Computed minimum direct gaps of crystals that contain barium

Calculations with TASK in VASP 6.6.1 supplied the minimum direct gaps shown here for 7 crystals that contain barium. Prior to these calculations, r2SCAN was used to relax the structures. The mean atomic mass needs no calculation beyond the formula itself.

| crystal | structure | mean atomic mass (u) | minimum direct gap (eV) |
|---|---|---|---|
| BaF2 | P-62m | 58 | 8.83 |
| Ba2TaGaO6 | Fm-3m | 62 | 5.02 |
| Ba2SnO4 | I4/mmm | 65 | 4.61 |
| BaMg2As2 | I4/mmm | 67 | 2.18 |
| Ba4Ta2O9 | P6_3/m | 70 | 5.50 |
| Ba2TaBiO6 | Fm-3m | 76 | 3.65 |
| BaSrSi | half-Heusler | 84 | 0.85 |

At 8.83 eV, the minimum direct gap of BaF2 is the largest listed. BaSrSi sits at the other end with 0.85 eV. In general, a higher mean atomic mass goes with a smaller minimum direct gap in this table. Consider Ba4Ta2O9 and Ba2SnO4. Although the mean atomic mass of Ba4Ta2O9 is higher (70 u against 65 u), its minimum direct gap is larger: 5.50 eV against 4.61 eV.